The table below lists the ionisation energy and surface energy of 10 films that contain arsenic, all calculated with PBE in Quantum ESPRESSO.

```
crystal           crystal structure   film  ionisation energy (eV)  surface energy (J/m²)
AlIn2As3(11-20)                P3m1  6.4 Å                   5.098                  0.527
Al2Ga2InAs5(010)                 Cm  8.2 Å                   5.122                  0.574
GaInAsN(11-20)                  R3m  5.6 Å                   4.693                  0.139
GaInSbAs(100)                  Pmm2  6.6 Å                   4.601                  0.424
LaAs(001)                 rock salt  6.2 Å                   3.636                  0.549
Al3GaAs3P(010)                   Cm  6.0 Å                   5.353                  0.754
AlGaAsN(11-20)                 P3m1  9.0 Å                   4.762                  0.031
In5AsP4(100)                  I-4m2  6.4 Å                   5.102                  0.594
GaIn2AsP2(100)                 Imm2  6.2 Å                   5.187                  0.608
PbAs2O6(11-20)                P-31m  7.5 Å                   7.253                  0.583
```

The ionisation energy is highest for PbAs2O6(11-20), at 7.253 eV, and lowest for LaAs(001), at 3.636 eV. As a rule of thumb, a higher surface energy goes with a higher ionisation energy in this table, with some exceptions. One exception: LaAs(001) has a higher surface energy than AlGaAsN(11-20) (0.549 J/m² against 0.031 J/m²), while its ionisation energy is lower (3.636 eV against 4.762 eV). A further exception is found for GaIn2AsP2(100) and PbAs2O6(11-20). The surface energy of GaIn2AsP2(100) is higher (0.608 J/m² against 0.583 J/m²), but its ionisation energy of 5.187 eV is lower than the 7.253 eV of PbAs2O6(11-20). A similar surface energy does not guarantee a similar ionisation energy. Al2Ga2InAs5(010) has 0.574 J/m² and PbAs2O6(11-20) has 0.583 J/m², but their ionisation energies are 5.122 eV and 7.253 eV.